### Elastic constant C33 and minimum optical phonon frequency for crystals that contain germanium

Using VASP 6.6.1 with PBEsol, we calculated the elastic constant C33 and minimum optical phonon frequency of 8 crystals that contain germanium, and the results are collected in the table.

\begin{tabular}{lrrr}
\hline
crystal & structure & C33 (GPa) & min. optical phonon at Γ (cm⁻¹) \\
\hline
W2SiGe & P-6m2 & 409.34 & 144.81 \\
TaNbGe & P3m1 & 262.87 & 133.28 \\
Co3PdSi3Ge & R3 & 334.87 & 131.90 \\
MgGeS3 & R-3 & 119.80 & 100.56 \\
Si5Ge & P3m1 & 186.74 & 83.49 \\
LuNi2Ge2 & I4/mmm & 211.07 & 76.38 \\
SrGe4 & I4/mmm & 56.34 & 63.44 \\
BaAlGe & P-6m2 & 69.45 & 48.76 \\
\hline
\end{tabular}

At 144.81 cm⁻¹, the minimum optical phonon frequency of W2SiGe is the highest listed. BaAlGe sits at the other end with 48.76 cm⁻¹. Elastic constant C33 and minimum optical phonon frequency tend to rise together here: where the elastic constant C33 is higher, the minimum optical phonon frequency is usually higher too. LuNi2Ge2 and MgGeS3 run against this tendency: LuNi2Ge2 has the higher elastic constant C33 of the two (211.07 GPa against 119.80 GPa), yet its minimum optical phonon frequency is lower (76.38 cm⁻¹ against 100.56 cm⁻¹). Mean minimum optical phonon frequency: 120.07 cm⁻¹ for the 3 crystals that contain silicon, 84.48 cm⁻¹ for the others.